**Table of lattice thermal conductivity at 300 K, maximum zone-centre phonon frequency without LO shift and formation energy for crystals that contain zinc**

Listed below are the lattice thermal conductivity at 300 K, maximum zone-centre phonon frequency without LO shift and formation energy of 9 crystals that contain zinc, each computed at the r2SCAN level with the unnamed plane-wave code.

```json
[
  {"crystal": "MgZn2O3 (Cmc2_1)", "lattice thermal conductivity at 300 K (W/(m K))": 27.46, "max. phonon at Γ, no LO shift (cm⁻¹)": 607, "formation energy (eV/atom)": -2.046},
  {"crystal": "Zn3Be2SeS4 (I-4m2)", "lattice thermal conductivity at 300 K (W/(m K))": 22.68, "max. phonon at Γ, no LO shift (cm⁻¹)": 593, "formation energy (eV/atom)": -1.013},
  {"crystal": "ZnBeSe2 (Pmn2_1)", "lattice thermal conductivity at 300 K (W/(m K))": 17.81, "max. phonon at Γ, no LO shift (cm⁻¹)": 535, "formation energy (eV/atom)": -0.873},
  {"crystal": "ZnS (wurtzite)", "lattice thermal conductivity at 300 K (W/(m K))": 38.18, "max. phonon at Γ, no LO shift (cm⁻¹)": 339, "formation energy (eV/atom)": -0.995},
  {"crystal": "Zn3CdS4 (P-43m)", "lattice thermal conductivity at 300 K (W/(m K))": 15.09, "max. phonon at Γ, no LO shift (cm⁻¹)": 324, "formation energy (eV/atom)": -0.938},
  {"crystal": "Zn5Se4S (R3m)", "lattice thermal conductivity at 300 K (W/(m K))": 14.35, "max. phonon at Γ, no LO shift (cm⁻¹)": 317, "formation energy (eV/atom)": -0.869},
  {"crystal": "Zn2SeS (I-42d)", "lattice thermal conductivity at 300 K (W/(m K))": 17.94, "max. phonon at Γ, no LO shift (cm⁻¹)": 312, "formation energy (eV/atom)": -0.917},
  {"crystal": "ZnGaCuSe3 (Cm)", "lattice thermal conductivity at 300 K (W/(m K))": 8.18, "max. phonon at Γ, no LO shift (cm⁻¹)": 263, "formation energy (eV/atom)": -0.651},
  {"crystal": "ZnCd5Te4Se2 (P3m1)", "lattice thermal conductivity at 300 K (W/(m K))": 3.83, "max. phonon at Γ, no LO shift (cm⁻¹)": 190, "formation energy (eV/atom)": -0.610}
]
```

On the whole, the lattice thermal conductivity at 300 K and the formation energy moved in opposite directions: crystals whose lattice thermal conductivity at 300 K was higher mostly had a lower formation energy. For ZnBeSe2 and Zn3CdS4, the relation was reversed: ZnBeSe2 had the higher lattice thermal conductivity at 300 K (17.81 W/(m K), compared with 15.09 W/(m K)), yet its formation energy (-0.873 eV/atom) was higher than that of Zn3CdS4 (-0.938 eV/atom). Averaged over the 6 crystals that contain selenium, the formation energy was -0.822 eV/atom, whereas the average over the rest was -1.326 eV/atom.